Computed bulk modulus, c-axis product of resistivity and mean free path and shear modulus of selected crystals of space group R3m that contain carbon

We calculated the bulk modulus, c-axis product of resistivity and mean free path and shear modulus of 7 crystals of space group R3m that contain carbon with PBEsol, using the unnamed plane-wave code. The table shows the results.

| crystal | bulk modulus (GPa) | c-axis product of resistivity and mean free path (×10⁻¹⁶ Ω m²) | shear modulus (GPa) |
|---|---|---|---|
| WGeC2 | 203.50 | 20.27 | 91 |
| ZrTiVC2 | 165.61 | 17.34 | 71 |
| TaWC | 293.03 | 9.41 | 97 |
| ZrVC | 166.89 | 8.85 | 60 |
| TiNbC | 183.84 | 8.24 | 33 |
| TiTaC | 198.39 | 7.91 | 45 |
| TiVC | 183.06 | 7.58 | 47 |

Among these crystals, the c-axis product of resistivity and mean free path is largest for WGeC2 (20.27 ×10⁻¹⁶ Ω m²) and smallest for TiVC (7.58 ×10⁻¹⁶ Ω m²). Crystals with a larger c-axis product of resistivity and mean free path mostly have a higher shear modulus as well. TiNbC and TiVC break the pattern. The c-axis product of resistivity and mean free path is 8.24 ×10⁻¹⁶ Ω m² for TiNbC and 7.58 ×10⁻¹⁶ Ω m² for TiVC, yet the shear modulus of TiNbC, 33 GPa, is lower than the 47 GPa of TiVC.